Calculated minimum direct gaps of crystals that contain lanthanum

The table below lists the minimum direct gaps of 11 crystals that contain lanthanum, as calculated with HSE06 in the unnamed code. Before these calculations, the crystal structures had been relaxed with a different method, LDA. The mean atomic mass is taken from the chemical formula and does not depend on the calculations.

```
crystal,mean atomic mass (u),minimum direct gap (eV)
LaScAl2O6 (P4/mmm),33.4,4.127
LaAl2BiO6 (P4/mmm),49.8,4.632
LaAlO3 (cubic perovskite),42.8,5.051
LaYAl2O6 (P4/mmm),37.8,5.077
La2YScO6 (Cm),50.8,5.090
La3ScO6 (Cm),55.8,5.221
LaLuAl2O6 (P4/mmm),46.4,5.222
KLaZr2O6 (I-42m),45.6,5.449
La3YO6 (Cm),60.2,5.520
La3LuO6 (Cm),68.8,5.524
LaYO3 (C2/m),55.2,5.526
```

As a broad tendency, the crystals with a higher mean atomic mass are also the ones with a larger minimum direct gap, though not in every case. A counterexample appears with La2YScO6 and KLaZr2O6: with 50.8 u against 45.6 u, La2YScO6 has the higher mean atomic mass, and still its minimum direct gap is smaller, at 5.090 eV compared with 5.449 eV. The tendency is broken by LaAl2BiO6 and LaYAl2O6 as well, since LaAl2BiO6 has the higher mean atomic mass (49.8 u against 37.8 u) while its minimum direct gap, 4.632 eV, is smaller than the 5.077 eV of LaYAl2O6. The 5 crystals that contain aluminium have a mean minimum direct gap of 4.822 eV, while the remaining crystals average 5.388 eV.